Crystals of four elements: calculated density and volume per atom

Calculations with PET-OMat-S in UPET were carried out for 10 crystals of four elements, and the resulting density and volume per atom are collected below.

| crystal | structure | density (g/cm³) | volume per atom (Å³) |
|---|---|---|---|
| SrCaZr2O6 | P4/mmm | 4.70 | 14.3 |
| Sr2CuWO6 | Fm-3m | 6.71 | 12.8 |
| AlFeBi2O6 | Fm-3m | 9.00 | 11.0 |
| YScC3N6 | Cm | 3.17 | 12.1 |
| ZrCo2PbO6 | P4/mmm | 8.04 | 10.6 |
| Ba2ZnMoO6 | Fm-3m | 6.38 | 13.8 |
| GaInGeSe4 | I-4m2 | 5.61 | 24.2 |
| Rb2Sr2I3Cl3 | Pmmm | 3.04 | 45.5 |
| ZnIn2SnP4 | Pmm2 | 4.48 | 24.9 |
| Mn6FeIrN2 | Fm-3m | 9.16 | 11.0 |

Crystals with a larger volume per atom tend to have a lower density, though not without exceptions. An exception is seen for GaInGeSe4 and YScC3N6: GaInGeSe4 has the larger volume per atom of the two (24.2 Å³ against 12.1 Å³), yet its density is higher (5.61 g/cm³ against 3.17 g/cm³). GaInGeSe4 is denser than YScC3N6 despite its larger volume per atom. This is because its atoms are heavier on average (82 u against 23 u), and density is mean atomic mass divided by volume per atom. Averaged over the 5 crystals that contain oxygen, the volume per atom is 12.5 Å³. For the remaining crystals the average is 23.5 Å³.